### Point defects in crystals that contain nitrogen: outward shift of the neighbours and defect formation energy

The table lists 11 point defects in crystals that contain nitrogen with their outward shift of the neighbours and defect formation energy. Every value comes from my SevenNet-l3i5+D3(BJ) calculations in SevenNet.

```
crystal	crystal structure	defect	mean outward shift of neighbours (Å)	defect formation energy (eV)
Mg2GeSnN4	Pc	Ge vacancy, cell of 31 atoms	0.084	9.84
ScGaInN3	Imm2	Sc vacancy, −2.4% biaxial strain in the (001) plane, cell of 29 atoms	0.055	9.36
Ga3AlN4	P3m1	N vacancy (site 4 of 4), cell of 31 atoms	-0.123	5.26
Al6GaInN8	Pm	N vacancy (site 1 of 8), cell of 31 atoms	-0.104	4.74
ScAl2N3	Cm	N vacancy (site 1 of 6), cell of 35 atoms	-0.078	4.37
YSc2In2N5	R-3m	N vacancy (next to 6 Sc), cell of 29 atoms	0.147	4.16
TaNb2N3	R32	Nb vacancy, −1% biaxial strain in the (0001) plane, cell of 23 atoms	0.074	3.83
ZnSiN2	P3m1	Zn vacancy, cell of 35 atoms	-0.061	3.57
Si5GeN8	Pm	N vacancy (site 7 of 8), cell of 27 atoms	-0.145	2.80
AlIn2N3	P3m1	In-on-Al antisite (site 1 of 2), cell of 36 atoms	0.218	2.06
Sc2Al2InN5	R3m	Al-on-In antisite, cell of 40 atoms	-0.147	-2.76
```

Of all the crystals here, the Ge vacancy in Mg2GeSnN4 has the highest defect formation energy, 9.84 eV, and the Al-on-In antisite in Sc2Al2InN5 the lowest defect formation energy, −2.76 eV. There is no pattern I can make out linking outward shift of the neighbours to defect formation energy for these crystals.

The N vacancy in Si5GeN8 and the Al-on-In antisite in Sc2Al2InN5 have nearly the same outward shift of the neighbours (−0.145 Å and −0.147 Å), but their defect formation energies differ clearly: 2.80 eV and −2.76 eV. I averaged the defect formation energy separately: 6.45 eV for the 3 crystals that contain gallium, and 3.48 eV for the rest. The defects are neutral, and their energies are for atoms exchanged with the pure elements.